Computed mean nearest-neighbour distances of selected crystals of space group Cmmm

The table lists the mean nearest-neighbour distances of 18 crystals of space group Cmmm, calculated with PBEsol in VASP. Unlike the other columns, the mean atomic mass follows directly from the formula.

```
crystal	mean nearest-neighbour distance (Å)	mean atomic mass (u)
La11In9Ni4	2.988	116.51
InAu3	2.820	176.43
In3Au2Pd	2.742	140.80
Ba3SrSi8	2.702	60.36
SrCaGa8	2.685	68.55
TaW3Si8	2.616	79.76
LaGa2Ni	2.606	84.26
Al3Ni2Cu	2.481	43.65
HfTaCo4Ge4	2.387	88.57
HfSn2Pb3O9	2.178	78.77
CaCoF4	2.056	29.17
ZnPt3O6	2.008	74.66
NbAlO4	1.940	30.65
Nb2O5	1.929	37.97
Ti3VO8	1.925	26.88
AlMoO4	1.896	31.15
AlCuF4	1.863	27.75
CoCuO4	1.831	31.08
```

- Range of the mean nearest-neighbour distance: from 1.831 Å for CoCuO4 to 2.988 Å for La11In9Ni4.
- A larger mean nearest-neighbour distance mostly goes with a higher mean atomic mass in this table.
- Ba3SrSi8 has a larger mean nearest-neighbour distance than HfTaCo4Ge4 (2.702 Å against 2.387 Å). Its mean atomic mass is nevertheless lower: 60.36 u against 88.57 u.
- Al3Ni2Cu and ZnPt3O6 also go against the tendency. The mean nearest-neighbour distance of Al3Ni2Cu is larger (2.481 Å vs. 2.008 Å), but its mean atomic mass (43.65 u) is lower than that of ZnPt3O6 (74.66 u).